Listed here are 8 crystals of space group R3 that contain oxygen with their formation energy, elastic constant C33, bulk modulus and lattice parameter a, all calculated at the PBE level using CP2K 2026.2.

\begin{tabular}{lrrrr}
\hline
crystal & formation energy (eV/atom) & C33 (GPa) & bulk modulus (GPa) & a (Å) \\
\hline
HfZn2GeO6 & -2.0499 & 260 & 186 & 5.203 \\
TiZn2GeO6 & -1.8805 & 248 & 174 & 5.126 \\
NaLiTa2O6 & -2.7416 & 227 & 110 & 5.305 \\
Mg2HfGeO6 & -2.5740 & 223 & 147 & 5.212 \\
Zn2GePbO6 & -1.1817 & 214 & 147 & 5.320 \\
Mg2ZrGeO6 & -2.5033 & 200 & 137 & 5.247 \\
NaLiTaNbO6 & -2.6206 & 181 & 89 & 5.325 \\
ScInO3 & -2.4442 & 166 & 126 & 5.511 \\
\hline
\end{tabular}

The bulk modulus generally runs against the lattice parameter a: where one is larger, the other is usually lower. The tendency does not hold for Zn2GePbO6 against Mg2ZrGeO6: the lattice parameter a is larger for Zn2GePbO6 (5.320 Å against 5.247 Å), whereas its bulk modulus is higher (147 GPa against 137 GPa).

The bulk modulus ranges from 89 GPa for NaLiTaNbO6 to 186 GPa for HfZn2GeO6. Zn2GePbO6 and NaLiTaNbO6 are close in lattice parameter a, 5.320 Å against 5.325 Å, but not in bulk modulus, 147 GPa against 89 GPa. Some of these crystals exist only on paper, and calculations of this sort do not show which of them can be made.